## A table of defect formation energy, outward shift of the neighbours and maximum shift of a host atom for point defects in crystals that contain sulfur

Here we look at 9 point defects in crystals that contain sulfur. For each one, the defect formation energy, outward shift of the neighbours and maximum shift of a host atom were calculated with PET-OMAD-S, using UPET.

<table>
<tr><th>crystal</th><th>crystal structure</th><th>defect</th><th>defect formation energy (eV)</th><th>mean outward shift of neighbours (Å)</th><th>max. shift of a host atom (Å)</th></tr>
<tr><td>Ge2TeS</td><td>R3m</td><td>Te-on-Ge antisite (6-fold site), cell of 28 atoms</td><td>1.030</td><td>0.14</td><td>0.2</td></tr>
<tr><td>Cd6TeSe2S3</td><td>Cm</td><td>S-on-Se antisite (site 2 of 2), cell of 36 atoms</td><td>-0.124</td><td>-0.09</td><td>0.1</td></tr>
<tr><td>Cd4Se3S</td><td>Pm-3m</td><td>Se-on-S antisite, cell of 32 atoms</td><td>0.029</td><td>0.06</td><td>0.1</td></tr>
<tr><td>Bi2Sb2Te5S</td><td>P1</td><td>Te vacancy (site 1 of 5), cell of 29 atoms</td><td>1.166</td><td>-0.01</td><td>0.2</td></tr>
<tr><td>Hg4Te3S</td><td>Pmm2</td><td>Te-on-S antisite, cell of 32 atoms</td><td>0.048</td><td>0.23</td><td>0.2</td></tr>
<tr><td>Zn3BeS4</td><td>R3m</td><td>Zn-on-Be antisite, cell of 32 atoms</td><td>0.285</td><td>0.14</td><td>0.2</td></tr>
<tr><td>SnS2</td><td>Fd-3m</td><td>Sn-on-S antisite, cell of 24 atoms</td><td>0.577</td><td>0.01</td><td>0.5</td></tr>
<tr><td>HfSnTe2S2</td><td>Imma</td><td>Sn-on-Te antisite, cell of 24 atoms</td><td>0.158</td><td>-0.17</td><td>1.0</td></tr>
<tr><td>Sn2SeS3</td><td>–</td><td>Se-on-S antisite (site 1 of 3), sheet, cell of 36 atoms</td><td>0.158</td><td>0.01</td><td>0.0</td></tr>
</table>

The outward shift of the neighbours ranges from -0.17 Å for the Sn-on-Te antisite in HfSnTe2S2 up to 0.23 Å for the Te-on-S antisite in Hg4Te3S. If you compare the outward shift of the neighbours with the maximum shift of a host atom, you will not find any clear pattern here. Splitting the table in two is useful here: the 3 crystals that contain tin average -0.05 Å in outward shift of the neighbours, and the others average 0.08 Å.

All defects here are neutral. Their energies refer to atoms exchanged with the pure elements.